The table lists band gaps for 10 crystals of space group P3m1, calculated with HSE03 in the unnamed plane-wave code. The calculations used structures previously relaxed with rVV10. The mean atomic mass is derived from the composition alone, not from the calculations.

```
crystal      band gap (eV)  mean atomic mass (u)
InGe2SbTe5             0.3                 113.3
YGe2SbTe5              0.7                 110.4
Mo2Te3Se               0.5                 108.9
ScGe2SbTe5             0.6                 105.6
WSnSe2S2               0.0                  87.4
GeBi3SbS7              0.9                  87.1
HfSnSe2S2              1.2                  86.5
In3GeSbS7              0.6                  63.6
V2Sn2TeSeS6            0.0                  61.5
Ga3GeSbS7              0.0                  52.3
```

The mean atomic mass barely differs between WSnSe2S2 (87.4 u) and HfSnSe2S2 (86.5 u). The band gap does: 0.0 eV against 1.2 eV. In this set, band gap shows no clear dependence on mean atomic mass.